# Bulk modulus, heat capacity at 300 K and Grüneisen parameter across crystals that contain niobium

The table lists the bulk modulus, heat capacity at 300 K and Grüneisen parameter of 14 crystals that contain niobium, calculated with PET-OMAD-S in UPET.

| crystal | bulk modulus (GPa) | isobaric heat capacity at 300 K (J/(K·mol of atoms)) | Grüneisen parameter at 300 K |
|---|---|---|---|
| TaNb3P4 (C2) | 183 | 21.8 | 1.552 |
| NbW (Fd-3m) | 218 | 23.8 | 1.553 |
| NbCu3S4 (P-43m) | 43 | 22.7 | 0.805 |
| Nb2VB6 (R-3m) | 245 | 16.3 | 1.425 |
| TiTaNb2 (Heusler) | 139 | 24.4 | 1.610 |
| TiNbH4 (P4/mmm) | 158 | 9.7 | 1.795 |
| TiNbN2 (P-6m2) | 272 | 18.7 | 2.062 |
| Zr3NbC4 (Pm-3m) | 227 | 19.0 | 1.833 |
| Ta3NbC4 (P4/mmm) | 299 | 18.7 | 2.076 |
| NbV3Fe4Sb4 (P-43m) | 160 | 23.0 | 1.524 |
| TaNbMo2 (Heusler) | 208 | 23.8 | 1.763 |
| TaNb2B6 (R-3m) | 258 | 16.9 | 1.922 |
| NbMo2B6 (R-3m) | 272 | 17.3 | 2.405 |
| Ti3NbH8 (Pm-3m) | 142 | 9.4 | 0.625 |

In general, where the Grüneisen parameter is larger, the bulk modulus is higher too. One exception is TiNbH4 compared with Nb2VB6. Its Grüneisen parameter is larger (1.795 against 1.425), while its bulk modulus is lower (158 GPa against 245 GPa). The Grüneisen parameter ranges from 0.625 for Ti3NbH8 up to 2.405 for NbMo2B6.